With r2SCAN in the unnamed code, the formation energy and density were calculated for 8 crystals of two elements. The results are listed in the table. The column of mean atomic mass comes from the formula, not from the calculations.

\begin{tabular}{lrrrr}
\hline
crystal & structure & formation energy (eV/atom) & density (g/cm³) & mean atomic mass (u) \\
\hline
AlCu & Pmmn & -0.16 & 5.7 & 45 \\
Mn2P & I4/mcm & -0.02 & 7.4 & 47 \\
Mo5Si3 & I4/mcm & -0.40 & 8.2 & 71 \\
YGa2 & P6/mmm & -0.79 & 6.1 & 76 \\
CuPd3 & I4/mmm & -0.06 & 11.2 & 96 \\
VPt & CsCl type & -0.38 & 13.5 & 123 \\
In4Au & I4/mmm & -0.06 & 9.1 & 131 \\
HfRu & CsCl type & -0.87 & 13.8 & 140 \\
\hline
\end{tabular}

On the whole, the mean atomic mass is higher in crystals whose density is higher. The trend is not without exceptions. Mn2P is an exception. Its density is higher than that of YGa2 (7.4 g/cm³ against 6.1 g/cm³). Yet its mean atomic mass, 47 u, is lower than that of YGa2, 76 u. The lower density of YGa2 is explained by volume per atom alone. Each atom of YGa2 takes up 20.8 Å³, while each atom of Mn2P takes up 10.6 Å³. This outweighs the higher atomic mass of YGa2, since density is mean atomic mass over volume per atom. At the top of the range in density stands HfRu, with 13.8 g/cm³. At the bottom stands AlCu, with 5.7 g/cm³.